The table below lists the maximum atomic orbital moment and net spin moment per atom of 8 crystals of space group F-43m, calculated with PBEsol+SOC in VASP 6.6.1. The crystal structures used here had been relaxed beforehand with r2SCAN. Keep in mind that the mean atomic mass is taken from the formula and is not an output of the calculations.

```
crystal  max. orbital moment of an atom (μB)  mean atomic mass (u)  net moment per atom (μB)
TiNbCo4                                0.025                 62.75                      0.23
Fe2PtSn                                0.058                106.37                      1.35
Mn2AlCo                                0.059                 48.95                      1.77
Fe2CoSn                                0.061                 72.33                      1.37
Fe2NiSn                                0.065                 72.27                      1.28
Cu6SiO8                                0.068                 35.82                      0.34
Fe2RuSn                                0.069                 82.87                      1.30
Fe2IrSn                                0.083                105.66                      1.31
```

The largest maximum atomic orbital moment in the table, 0.083 μB, is found for Fe2IrSn. At the other end, TiNbCo4 has the smallest maximum atomic orbital moment, 0.025 μB. No clear relation between mean atomic mass and maximum atomic orbital moment shows up in this table. If we split the table into crystals that contain cobalt and those that do not, the 3 in the first group have a mean maximum atomic orbital moment of 0.048 μB and the rest a mean of 0.069 μB. Compare Fe2PtSn (mean atomic mass 106.37 u, maximum atomic orbital moment 0.058 μB) with Fe2IrSn (mean atomic mass 105.66 u, maximum atomic orbital moment 0.083 μB). The mean atomic mass nearly agrees, while the maximum atomic orbital moment does not.